Crystals of space group P3m1: minimum optical phonon frequency, maximum zone-centre phonon frequency without LO shift, Fermi velocity and basal-plane Drude plasma energy

This table covers 9 crystals of space group P3m1. For each crystal it gives the minimum optical phonon frequency, maximum zone-centre phonon frequency without LO shift, Fermi velocity and basal-plane Drude plasma energy. The values come from calculations with PBE, run in VASP.

```
crystal	min. optical phonon at Γ (cm⁻¹)	max. phonon at Γ, no LO shift (cm⁻¹)	mean Fermi velocity (×10⁵ m/s)	basal-plane Drude plasma energy (eV)
Ag2AuSn	31.8	145.1	10.757	8.53
CuAuSnSb	69.5	185.8	7.736	7.15
CoNiPd	89.0	261.9	2.916	6.56
NiAuSnSb	71.0	195.9	7.064	6.38
AlCoAg	75.6	303.1	3.120	4.84
AlWN2	174.1	756.9	2.367	3.13
TiAl2Co	88.2	331.7	1.749	2.45
Nb2CO	127.2	655.0	2.775	2.22
TiAl2Ni	95.2	328.3	1.987	1.52
```

The basal-plane Drude plasma energy ranges from 1.52 eV for TiAl2Ni to 8.53 eV for Ag2AuSn. As a rule, a higher basal-plane Drude plasma energy goes with a higher Fermi velocity in this table.

Compare CoNiPd with NiAuSnSb. The basal-plane Drude plasma energy is higher for CoNiPd (6.56 eV against 6.38 eV). The Fermi velocity is lower for CoNiPd (2.916 ×10⁵ m/s against 7.064 ×10⁵ m/s). This runs against the tendency. The mean basal-plane Drude plasma energy is 7.35 eV for the 3 crystals that contain tin. It is 3.45 eV for all other crystals.